# Computed band gap, mean nearest-neighbour distance and density of crystals of four elements

The band gap, mean nearest-neighbour distance and density of 13 crystals of four elements were calculated with PBEsol in VASP and are gathered in the table that follows. The mean atomic mass needs no calculation of this kind, since it is fixed by the formula of each crystal.

```
crystal	structure	band gap (eV)	mean nearest-neighbour distance (Å)	mean atomic mass (u)	density (g/cm³)
BaPd2SbP	Cmm2	0.00	2.68	101	7.40
Zr2TiNbN4	Cmmm	0.00	2.19	47	7.22
CaCoCO2	P4/mmm	0.00	2.00	29	4.46
ZnCdWO4	Pmc2_1	0.00	2.02	61	8.70
Ga2InAu3C3	P-62m	0.00	2.07	98	10.26
Zr4HfAlN6	Pm	0.00	2.18	55	8.06
NaHf2FeO6	I-42m	0.21	2.11	53	7.38
NaZnCuTe2	P-4m2	0.43	2.72	81	5.41
CsKCdSe2	P-4m2	0.84	3.00	88	4.27
Si2GeSnO8	I-4m2	1.63	1.70	31	5.19
CsRbSCl6	P4_2/mmc	2.18	2.59	51	3.08
AlGaCdS4	I-4	2.42	2.30	48	3.62
SrCaI2F2	R-3m	2.89	2.77	70	4.17
```

As a rule, though with exceptions, a crystal whose band gap is larger has a lower density. Not every pair follows it, however. For NaHf2FeO6 the band gap is 0.21 eV and for CaCoCO2 it is 0.00 eV, so NaHf2FeO6 has the larger band gap, but its density of 7.38 g/cm³ is higher than the 4.46 g/cm³ found for CaCoCO2. A similar exception holds for SrCaI2F2 compared with CsRbSCl6: with 2.89 eV against 2.18 eV, SrCaI2F2 has the larger band gap, but its density is higher, at 4.17 g/cm³ as opposed to 3.08 g/cm³ for CsRbSCl6. The band gaps obtained with PBEsol are generally lower than those found by measurement.